The following table holds calculated values of the ionisation energy and minimum direct gap for 9 films that contain tellurium. The calculations were done with LDA in VASP 6.6.1.

```
crystal           crystal structure                     film  ionisation energy (eV)  minimum direct gap (eV)
CdSnTe2(11-20)                 R-3m                    4.3 Å                    5.04                    1.203
BiSb3Te4S2(010)                  Cm                    8.3 Å                    5.12                    0.899
CsSc3Au2Te6(110)               C2/m                   12.0 Å                    4.98                    0.544
Cd3TeSe2(10-10)                   –  11 Å, Te at the surface                    5.19                    0.684
Cd2TeSe(11-20)                 P3m1                    8.8 Å                    5.74                    1.479
GaIn3Te4(100)                 I-42m                    4.1 Å                    4.99                    0.502
Cd5Te4S(11-20)                  R3m                    8.9 Å                    5.53                    1.355
CdHgTeSe(11-20)                P3m1                    4.4 Å                    5.66                    1.726
BaPbTe2(110)                      –  10 Å, Pb at the surface                    5.51                    0.810
```

Of all crystals listed, Cd2TeSe(11-20) has the highest ionisation energy, at 5.74 eV, and CsSc3Au2Te6(110) the lowest, at 4.98 eV. A tendency can be seen for the ionisation energy to be higher where the minimum direct gap is larger. This does not hold for CdSnTe2(11-20) and Cd3TeSe2(10-10). The minimum direct gap of CdSnTe2(11-20) is larger (1.203 eV against 0.684 eV), but its ionisation energy is lower, at 5.04 eV against 5.19 eV.